Using VASP with PBEsol, we calculated the maximum shift of a host atom, outward shift of the neighbours and defect formation energy of 9 point defects in crystals that contain aluminium. The table summarizes the values.

| crystal | crystal structure | defect | max. shift of a host atom (Å) | mean outward shift of neighbours (Å) | defect formation energy (eV) |
|---|---|---|---|---|---|
| Al2InSb3 | Imm2 | In vacancy, cell of 29 atoms | 0.531 | -0.44 | 2.41 |
| AlInCu2O4 | P-3m1 | O vacancy (next to 1 Cu), cell of 31 atoms | 0.248 | -0.25 | 3.72 |
| AlInSbP | Pmm2 | P-on-In antisite, cell of 32 atoms | 0.188 | -0.11 | 1.60 |
| AlNiCu | I4mm | Cu vacancy, cell of 26 atoms | 0.655 | -0.01 | 0.85 |
| Al7Cu | Pmmm | Cu vacancy, cell of 31 atoms | 0.033 | -0.01 | 0.74 |
| Cs2NaAlCl6 | Fm-3m | Cs vacancy, cell of 29 atoms | 0.102 | 0.03 | 5.46 |
| AlInO3 | P6_3/mmc | In-on-Al antisite, cell of 30 atoms | 0.211 | 0.19 | 3.99 |
| AlIn5N6 | R3 | In vacancy (site 1 of 3), cell of 23 atoms | 0.338 | 0.30 | 6.30 |
| Al2GaB3N6 | Cm | B vacancy (site 3 of 3), cell of 35 atoms | 0.657 | 0.43 | 5.87 |

In most cases, a larger outward shift of the neighbours goes together with a higher defect formation energy. One exception: the Cu vacancy in Al7Cu has a larger outward shift of the neighbours than the In vacancy in Al2InSb3 (-0.01 Å against -0.44 Å), while the defect formation energy of the Cu vacancy in Al7Cu is lower (0.74 eV against 2.41 eV). Taking the 3 crystals that contain copper as one group, their mean defect formation energy is 1.77 eV. The remaining crystals have a mean of 4.27 eV. The defect formation energy ranges from 0.74 eV for the Cu vacancy in Al7Cu to 6.30 eV for the In vacancy in AlIn5N6.